Mean nearest-neighbour distance, Young's modulus and bulk modulus in a set of crystals that contain fluorine

Here are mean nearest-neighbour distance, Young's modulus and bulk modulus for 11 crystals that contain fluorine. Every value was calculated with PET-MAD-S 1.6+D3(BJ), using UPET 0.3.1.

| crystal | structure | mean nearest-neighbour distance (Å) | Young's modulus (GPa) | bulk modulus (GPa) |
|---|---|---|---|---|
| Li2LuYF8 | I-4 | 1.93 | 92.99 | 89 |
| Mg3ZnF8 | Immm | 1.98 | 145.60 | 109 |
| BaZnPF | P4/nmm | 2.54 | 88.28 | 59 |
| CaF2 | fluorite | 2.35 | 83.44 | 88 |
| La2SeCl2F2 | R-3m | 2.69 | 65.20 | 48 |
| Sc2In2Sb3F3 | C2 | 2.42 | 27.22 | 41 |
| TiSnF8 | Cmmm | 1.87 | 98.31 | 51 |
| BiSbN2F2 | C2/c | 2.07 | 101.78 | 74 |
| BaSrF4 | P4/mmm | 2.55 | 84.12 | 67 |
| MgF2 | fluorite | 2.12 | 114.64 | 124 |
| Ca2NF | P-3m1 | 2.43 | 87.87 | 74 |

Of all entries, La2SeCl2F2 shows the largest mean nearest-neighbour distance, 2.69 Å, and TiSnF8 the smallest, 1.87 Å. Mostly, the crystals with a larger mean nearest-neighbour distance show a lower Young's modulus.

An exception shows up with BaZnPF, whose mean nearest-neighbour distance of 2.54 Å is larger than that of CaF2 (2.35 Å). Its Young's modulus, 88.28 GPa, is nonetheless higher than the 83.44 GPa of CaF2. Similar mean nearest-neighbour distance doesn't guarantee similar Young's modulus. For Sc2In2Sb3F3 and Ca2NF, the mean nearest-neighbour distance is 2.42 Å and 2.43 Å, while the Young's modulus is 27.22 GPa and 87.87 GPa.